Table below has 8 crystals of the NiAs type. Columns: lattice parameter c and mean nearest-neighbour distance. All values calculated with PET-OMat-S in UPET.

| crystal | c (Å) | mean nearest-neighbour distance (Å) |
|---|---|---|
| BaPt | 5.5283 | 3.02 |
| MnTe | 6.0029 | 2.87 |
| ZrGe | 6.8453 | 2.79 |
| ScSe | 6.5174 | 2.76 |
| MgAu | 5.3936 | 2.76 |
| ZnIr | 4.9062 | 2.55 |
| MnAs | 5.2692 | 2.52 |
| NiO | 5.0609 | 2.12 |

Where the mean nearest-neighbour distance is larger, the lattice parameter c is mostly larger as well. BaPt and ZrGe go against this. Mean nearest-neighbour distance: 3.02 Å for BaPt, 2.79 Å for ZrGe. Lattice parameter c: 5.5283 Å for BaPt, 6.8453 Å for ZrGe. So BaPt has the larger mean nearest-neighbour distance but the smaller lattice parameter c. Lattice parameter c runs from 4.9062 Å for ZnIr up to 6.8453 Å for ZrGe.